**Distance to the site's neighbours and change in volume per atom of point defects in crystals that contain tantalum**

Listed below are the distance to the site's neighbours and change in volume per atom of 10 point defects in crystals that contain tantalum. The values were calculated with VASP at the PBEsol level.

```
crystal	crystal structure	defect	mean distance to neighbours (Å)	change in volume (%)
TaNbN	P3m1	W-doped, cell of 27 atoms	2.145	-0.472
TaNb3P4	C2	Ti-doped, cell of 32 atoms	2.498	-0.202
TaPbS2	P6_3/mmc	Bi-doped, cell of 32 atoms	2.877	-0.166
Ti5TaAl2C4	P3m1	25% Zn	2.950	-0.156
Ta2Nb3N5	P-6m2	6.67% C	2.216	0.291
TaNbP2	Cm	As-doped, cell of 24 atoms	2.567	0.846
Ta2O5	Pmmn	5% F	2.189	0.882
Hf2TaNbC4	P2/m	12.5% B	2.283	1.133
KTaO3	cubic perovskite	25% Ba	2.822	1.899
TaSi4C5	P3m1	Sb-doped, cell of 40 atoms	2.083	2.093
```

The upper end of the change in volume per atom range is occupied by Sb-doped TaSi4C5 (2.093 %) and the lower end by W-doped TaNbN (−0.472 %). The changes in volume per atom are not ordered in any evident manner by the distances to the site's neighbours.